We calculated the maximum shift of a host atom and outward shift of the neighbours of 7 point defects in crystals that contain germanium with PBE+D3, using CP2K 2026.2, and list them in the table.

```
crystal       crystal structure                                                defect  max. shift of a host atom (Å)  mean outward shift of neighbours (Å)
GeSeS                      P3m1      Se-on-S antisite (site 1 of 2), cell of 24 atoms                          0.032                                   0.0
Si2GeC                      R3m                   Si-on-Ge antisite, cell of 28 atoms                          0.051                                   0.0
GeO2                   P4_2/mnm                           O vacancy, cell of 23 atoms                          0.107                                   0.0
ZnGeP2                    I-42d                          Zn vacancy, cell of 31 atoms                          0.211                                  −0.2
Ba2SrCdSiGe4                 Cm  Ge vacancy (next to 1 Cd and 2 Ge), cell of 26 atoms                          0.237                                  −0.1
SiGeSn2O8                  C2/m                   Si-on-Sn antisite, cell of 36 atoms                          0.237                                  −0.2
SiGeO4                       Pc             O vacancy (site 1 of 4), cell of 23 atoms                          0.631                                  −0.3
```

Crystals with a larger maximum shift of a host atom tend to have a smaller outward shift of the neighbours. One exception is the Ge vacancy in Ba2SrCdSiGe4, which has a larger maximum shift of a host atom than the Zn vacancy in ZnGeP2 (0.237 Å against 0.211 Å) but a larger outward shift of the neighbours (−0.1 Å against −0.2 Å).